For 18 crystals of space group Pm that contain ruthenium, formation energy and lattice parameter a were calculated with PBE using the unnamed code and are tabulated below.

| crystal | formation energy (eV/atom) | a (Å) |
|---|---|---|
| TiRuW2O8 | −1.952 | 4.833 |
| Pt2Ru2Si3Ge | −0.599 | 5.646 |
| NiPdRu2Si4 | −0.563 | 5.598 |
| Ni3RuSi4 | −0.541 | 5.448 |
| PtRu3Si3Ge | −0.531 | 5.772 |
| Ti4Pt3RuSi8 | −0.493 | 6.048 |
| IrRu7Si6Ge2 | −0.485 | 5.824 |
| PdRu3Si2Ge2 | −0.443 | 5.826 |
| HfTiNb3Ru5 | −0.427 | 7.005 |
| TiTaNb3Ru5 | −0.376 | 6.938 |
| Ni2Ru2Si2GeSn | −0.335 | 5.619 |
| TiNb3Ru5W | −0.270 | 6.906 |
| TiNb3Ru5Mo | −0.252 | 6.906 |
| Co3RuSiGe | −0.240 | 5.069 |
| TiCo3Ru3Mo | −0.127 | 5.285 |
| TaCo3Ru3Mo | −0.118 | 5.338 |
| NbCo3Ru3Mo | −0.099 | 5.334 |
| Co3Ru3WMo | −0.060 | 5.308 |

The lattice parameter a is largest for HfTiNb3Ru5 (7.005 Å) and smallest for TiRuW2O8 (4.833 Å). These entries show no clear dependence of the lattice parameter a on the formation energy. Averaged over the 5 crystals that contain niobium, the lattice parameter a is 6.618 Å. Over the others it is 5.509 Å.